### Density of states near the Fermi level and Fermi velocity of crystals that contain zirconium, calculated values

For 12 crystals that contain zirconium, the density of states near the Fermi level and Fermi velocity were computed with PBE in FLEUR. The table shows them. The structures used here were relaxed beforehand with r2SCAN. For completeness: the mean atomic mass is derived from the formula alone.

| crystal | structure | mean atomic mass (u) | DOS within 0.2 eV of the Fermi level (states/eV per atom) | mean Fermi velocity (×10⁵ m/s) |
|---|---|---|---|---|
| Zr3Cu | Cu3Au type | 84.30 | 1.27 | 2.8 |
| ZrTaZnPt | P4mm | 133.16 | 0.93 | 3.8 |
| ZrWC2 | Pmm2 | 74.77 | 0.76 | 2.9 |
| ZrNi | Cmcm | 74.96 | 0.67 | 3.2 |
| ZrNbRe2 | C2/m | 139.14 | 0.56 | 6.0 |
| ZrTaGe2 | P4/mmm | 104.36 | 0.53 | 4.5 |
| ZrSi | Cmmm | 59.65 | 0.47 | 4.4 |
| ZrPt | Cmcm | 143.15 | 0.45 | 4.3 |
| Zr2SiGe | Pmmm | 70.79 | 0.41 | 4.2 |
| ZrTiN2 | R-3m | 41.78 | 0.40 | 6.6 |
| ZrTaB2 | P4/mmm | 73.45 | 0.32 | 7.6 |
| ZrC | rock salt | 51.62 | 0.15 | 5.6 |

As a tendency, a higher Fermi velocity goes with a lower density of states near the Fermi level. ZrNbRe2 and Zr2SiGe go against this. The Fermi velocity of ZrNbRe2 is higher (6.0 ×10⁵ m/s against 4.2 ×10⁵ m/s), but its density of states near the Fermi level is higher (0.56 states/eV per atom against 0.41 states/eV per atom). The density of states near the Fermi level ranges from 0.15 states/eV per atom for ZrC to 1.27 states/eV per atom for Zr3Cu.